Band gap and volume per atom for a set of crystals of space group Cm that contain sulfur

This table collects calculated band gap and volume per atom for 7 crystals of space group Cm that contain sulfur. The calculations were carried out in SIESTA with WC.

| crystal | band gap (eV) | volume per atom (Å³) |
|---|---|---|
| Mg7Te5SeS | 2.14 | 30.79 |
| Zn5SeS4 | 1.95 | 20.21 |
| Zn3CdS4 | 1.87 | 20.90 |
| Li3AlGa2S5O | 1.50 | 15.13 |
| MgCd5S6 | 1.46 | 24.60 |
| Sc2Ge2Te3S2 | 0.52 | 25.36 |
| Ge3TeSeS | 0.39 | 23.25 |

No clear trend links the band gap to the volume per atom in this set of results. The mean volume per atom is 26.47 Å³ for the 3 crystals that contain tellurium and 20.21 Å³ for all the others. Of the crystals in the table, Mg7Te5SeS has the largest volume per atom (30.79 Å³) and Li3AlGa2S5O has the smallest volume per atom (15.13 Å³).

With WC, calculated band gaps tend to be smaller than the measured values.